Calculated distance to the site's neighbours and change in volume per atom for point defects in crystals that contain zinc

Listed are 13 point defects in crystals that contain zinc with their distance to the site's neighbours and change in volume per atom, as calculated with PBEsol in VASP 6.6.1.

```
crystal      crystal structure                                            defect  mean distance to neighbours (Å)  change in volume (%)
MgZnTe2                   P3m1  25% In, −0.8% biaxial strain in the (0001) plane                           2.9045                 2.535
MgZn2Te3                  P3m1                        Ag-doped, cell of 24 atoms                           2.7171                -1.045
Zn3CdTe2Se2                 Pm                        Cl-doped, cell of 32 atoms                           2.6962                 1.363
ZnCd2Hg2Te5                R3m                                          6.67% Sb                           2.6498                -0.623
ZnCd2Te3                 I-4m2                        Cu-doped, cell of 30 atoms                           2.5714                -1.078
Rb2Zn3GeAs4               C222                                           12.5% S                           2.5154                 0.399
ZnHgTeS                   P3m1                        Ag-doped, cell of 32 atoms                           2.4949                -1.144
ZnHgSeS                   P3m1                        Ga-doped, cell of 36 atoms                           2.4526                 1.209
MgZnCdO3                    Cm                                          16.7% La                           2.2709                 3.787
ZnO                   wurtzite                         P-doped, cell of 36 atoms                           2.2387                 3.110
MgZn2Cd3O6                P3m1                        In-doped, cell of 36 atoms                           2.1067                 1.751
Zn2CdO3                   P3m1                                           16.7% N                           1.9822                -0.575
Mg2Zn3CdO6                P3m1                         B-doped, cell of 36 atoms                           1.5111                -3.677
```

The distance to the site's neighbours ranges from 1.5111 Å for B-doped Mg2Zn3CdO6 to 2.9045 Å for MgZnTe2 with 25% In. The distance to the site's neighbours and the change in volume per atom show no clear relation in this table.